PBE calculations in CP2K 2026.2 give the volume per atom and density of states near the Fermi level of the 14 crystals that contain tin listed here.

```
crystal    structure  volume per atom (Å³)  DOS within 0.2 eV of the Fermi level (states/eV per atom)
MnCr3GaSn       P4mm                  13.5                                                      0.891
SnH2        fluorite                  13.6                                                      0.210
CdSnO2        P4/mmm                  15.4                                                      0.127
ZnSnO2         P-4m2                  16.2                                                      0.040
Ni3Ag3Sn2         Pm                  16.4                                                      0.571
Na2SnPbO4      P-6m2                  16.9                                                      0.103
Au5Sn            R32                  19.0                                                      0.288
SnGeSiC           Cm                  19.0                                                      0.277
Li2MgSn      Heusler                  19.3                                                      0.265
LaPt2Sn       P4/mmm                  22.2                                                      0.482
AuPtSn2        P-3m1                  22.5                                                      0.495
IrSn2       fluorite                  22.7                                                      0.480
TiMoSnTe6         Cm                  29.8                                                      0.536
ZnSnBi2          R3m                  36.3                                                      0.174
```

The volume per atom is largest for ZnSnBi2 and smallest for MnCr3GaSn, at 36.3 Å³ and 13.5 Å³. No clear link between density of states near the Fermi level and volume per atom appears in these data. Such calculations leave open whether all of these crystals can be made. Several exist only on paper.